## Point defects in crystals that contain platinum: distance to the site's neighbours and change in volume per atom

The values in the following table are the distance to the site's neighbours and change in volume per atom of 11 point defects in crystals that contain platinum. I obtained them from PET-OMat-S calculations carried out in UPET 0.3.1.

| crystal | crystal structure | defect | mean distance to neighbours (Å) | change in volume (%) |
|---|---|---|---|---|
| Ni3PtSi2Ge2 | Amm2 | 25% Sb | 2.5404 | 4.07 |
| AlPt | P2_13 | Si-doped, cell of 32 atoms | 2.5879 | -0.14 |
| Ni7Pt | Fm-3m | 3.57% Au | 2.6228 | 1.78 |
| PtIrSi2 | Pmn2_1 | 25% Ru | 2.6523 | -0.49 |
| Ni3PtSi4 | Pmc2_1 | 12.5% Sn | 2.6704 | 4.69 |
| Pt3IrSi4 | Pm | 8.33% Ag | 2.7052 | 0.64 |
| Ni2Pt2Si3Ge | P4mm | Sb-doped, −2% biaxial strain in the (001) plane, cell of 32 atoms | 2.7491 | 1.69 |
| PtSnTe2S2 | Cm | Cl-doped, cell of 24 atoms | 2.8163 | -0.34 |
| Au3Pt4 | R-3m | 25% Pd | 2.8345 | -0.22 |
| AuPt3 | Cmmm | 8.33% Ag | 2.8568 | 0.81 |
| Al4CuPt | I422 | Cd-doped, cell of 24 atoms | 3.0781 | 1.42 |

Between change in volume per atom and distance to the site's neighbours there is no evident link in these data. Of the crystals listed, Ni3PtSi4 with 12.5% Sn has the largest change in volume per atom, 4.69 %, and PtIrSi2 with 25% Ru the smallest, -0.49 %.